## A table of Young's modulus, lattice parameter a and elastic constant C12 for crystals of space group Fm-3m that contain oxygen

This table lists the Young's modulus, lattice parameter a and elastic constant C12 of 11 crystals of space group Fm-3m that contain oxygen. The values were calculated with PBE in SIESTA 5.4.2.

```
crystal    Young's modulus (GPa)  a (Å)  C12 (GPa)
Ba2LaNbO6                 114.81   8.75         63
Sr2MgBiO6                 134.88   8.32         49
Sr2ZrPbO6                 158.53   8.47         67
Ba2ZrPbO6                 193.04   8.59         70
Ba2MgWO6                  193.18   8.19         82
Ba2YNbO6                  200.46   8.52         69
Ba2LuNbO6                 213.68   8.45         69
Sr2MgWO6                  215.09   7.99         75
BaSrHf2O6                 251.56   8.36         76
SrTi2SnO6                 254.87   7.88        113
SrTi2PbO6                 257.66   7.92        110
```

The largest lattice parameter a in the table belongs to Ba2LaNbO6 (8.75 Å). The smallest lattice parameter a belongs to SrTi2SnO6 (7.88 Å). Most crystals with a larger lattice parameter a show a lower Young's modulus. This does not have to hold for every pair. One exception can be seen when Ba2YNbO6 is compared with Sr2MgBiO6. Ba2YNbO6 has the larger lattice parameter a, 8.52 Å against 8.32 Å. But its Young's modulus is higher, 200.46 GPa against 134.88 GPa. The mean lattice parameter a differs between two groups. It is 8.48 Å for the 6 crystals that contain barium. It is 8.12 Å for the others.